Values for volume per atom, density and formation energy of 12 crystals that contain zinc come from MACE-MPA-0 calculations run in MACE 0.3.16.

\begin{tabular}{lrrrr}
\hline
crystal & structure & volume per atom (Å³) & density (g/cm³) & formation energy (eV/atom) \\
\hline
MgZn4CdTe6 & C2 & 31.700 & 5.080 & -0.5547 \\
Zn2SnS3 & P3m1 & 23.665 & 4.042 & -0.5886 \\
CaMn4ZnSe8 & F-43m & 23.699 & 4.790 & -0.6249 \\
Zn4PbS5 & I-4m2 & 22.674 & 4.607 & -0.6813 \\
Na4ZnCdS4 & I222 & 23.369 & 2.828 & -0.9394 \\
MgZn3Si4N8 & P1 & 10.693 & 4.318 & -0.9449 \\
ZnBi2O6 & Pmn2\_1 & 14.122 & 7.569 & -1.0039 \\
Zn6TeSO4 & Cm & 15.467 & 5.511 & -1.1487 \\
K4Zn3CdO6 & P1 & 16.589 & 4.011 & -1.4186 \\
MgZnGeO4 & C2/m & 11.553 & 4.647 & -2.0094 \\
Zn2Al2GaInO8 & Pm & 11.058 & 5.334 & -2.2195 \\
MgSc4ZnO8 & F-43m & 12.249 & 3.849 & -3.2426 \\
\hline
\end{tabular}

The volume per atom ranges from 10.693 Å³ for MgZn3Si4N8 to 31.700 Å³ for MgZn4CdTe6. Where the volume per atom is larger, the formation energy is mostly higher as well. K4Zn3CdO6 and MgZn3Si4N8 go against this: K4Zn3CdO6 has the larger volume per atom (16.589 Å³ vs 10.693 Å³), yet its formation energy is lower (−1.4186 eV/atom vs −0.9449 eV/atom). The volume per atom averages 13.506 Å³ over the 6 crystals that contain oxygen and 22.633 Å³ over the rest.

Calculations like these don't show whether all of these crystals can be made, and some exist only on paper.